Point defects in crystals that contain gallium compared by maximum atomic spin moment and maximum gap near the Fermi level

I ran r2SCAN+D4 calculations in the unnamed code for 13 point defects in crystals that contain gallium, and the table collects the resulting maximum atomic spin moment and maximum gap near the Fermi level. Before these calculations, I had relaxed the crystal structures with r2SCAN.

```json
[
  {"crystal": "GaInS2", "crystal structure": "–", "defect": "In vacancy, sheet, cell of 35 atoms", "max. spin moment of an atom (μB)": 0.225, "max. gap near the Fermi level (eV)": 1.8},
  {"crystal": "AlGa3O6", "crystal structure": "R3", "defect": "Ga vacancy (site 2 of 3), cell of 39 atoms", "max. spin moment of an atom (μB)": 0.565, "max. gap near the Fermi level (eV)": 3.4},
  {"crystal": "InGaZnO4", "crystal structure": "R3m", "defect": "Hg-doped, cell of 28 atoms", "max. spin moment of an atom (μB)": 0.178, "max. gap near the Fermi level (eV)": 1.1},
  {"crystal": "Ga2CdSe4", "crystal structure": "I-4", "defect": "Ga vacancy (site 1 of 2), cell of 34 atoms", "max. spin moment of an atom (μB)": 0.128, "max. gap near the Fermi level (eV)": 0.8},
  {"crystal": "Al2Ga3InN6", "crystal structure": "Cm", "defect": "C-doped, cell of 36 atoms", "max. spin moment of an atom (μB)": 0.348, "max. gap near the Fermi level (eV)": 1.3},
  {"crystal": "GaN", "crystal structure": "zinc blende", "defect": "Ga vacancy, cell of 31 atoms", "max. spin moment of an atom (μB)": 0.503, "max. gap near the Fermi level (eV)": 1.2},
  {"crystal": "Ga4Sb2AsP", "crystal structure": "Pm", "defect": "P interstitial, cell of 33 atoms", "max. spin moment of an atom (μB)": 0.192, "max. gap near the Fermi level (eV)": 0.3},
  {"crystal": "Al2GaInO6", "crystal structure": "R3", "defect": "Ga vacancy, cell of 39 atoms", "max. spin moment of an atom (μB)": 0.582, "max. gap near the Fermi level (eV)": 3.0},
  {"crystal": "GaAlAs2", "crystal structure": "I-42d", "defect": "Ga-on-As antisite, cell of 40 atoms", "max. spin moment of an atom (μB)": 0.273, "max. gap near the Fermi level (eV)": 0.8},
  {"crystal": "Ga2S3", "crystal structure": "P6_1", "defect": "As-doped, cell of 30 atoms", "max. spin moment of an atom (μB)": 0.349, "max. gap near the Fermi level (eV)": 1.4},
  {"crystal": "AgGaS2", "crystal structure": "I-42d", "defect": "As-doped, cell of 32 atoms", "max. spin moment of an atom (μB)": 0.228, "max. gap near the Fermi level (eV)": 0.9},
  {"crystal": "GaAl3N4", "crystal structure": "Pm", "defect": "Cd-doped, cell of 32 atoms", "max. spin moment of an atom (μB)": 0.402, "max. gap near the Fermi level (eV)": 3.2},
  {"crystal": "Ga2Ag2Te3S", "crystal structure": "C2", "defect": "Sb-doped, cell of 32 atoms", "max. spin moment of an atom (μB)": 0.256, "max. gap near the Fermi level (eV)": 0.5}
]
```

I see a general tendency for the maximum gap near the Fermi level to be larger when the maximum atomic spin moment is larger. It is a tendency, not a law. The rule does not hold for Sb-doped Ga2Ag2Te3S compared with Hg-doped InGaZnO4. Its maximum atomic spin moment is larger (0.256 μB versus 0.178 μB), but its maximum gap near the Fermi level is smaller (0.5 eV versus 1.1 eV).